Results for crystals that contain oxygen: band gaps

Here are 12 crystals that contain oxygen with their band gaps, calculated with LDA using ABINIT. These calculations start from structures that had already been relaxed with r2SCAN+D3(BJ). Only the mean atomic mass is not a result of the calculations, since it follows from the formula.

```
crystal   structure  mean atomic mass (u)  band gap (eV)
CO2            Cmce                 14.67          6.368
Si2H2O3         R-3                 15.17          6.108
BaP2H4O4       Ccce                 24.30          4.635
Mg2H2O3       P-3m1                 14.09          4.011
RuO4           C2/c                 33.01          2.357
SnO          Pmn2_1                 67.35          1.327
PtO2      CdI2 type                 75.69          1.222
PbO          P4/nmm                111.60          1.206
NiO2      CdI2 type                 30.23          0.641
SnPbO2         P4mm                 89.48          0.594
SnO          P4/nmm                 67.35          0.000
AuO2F6          P-1                 38.11          0.000
```

On the whole, the mean atomic mass falls as the band gap rises in this table. Against this, PbO has a larger band gap than SnO (P4/nmm) (1.206 eV against 0.000 eV), while its mean atomic mass is higher: 111.60 u against 67.35 u.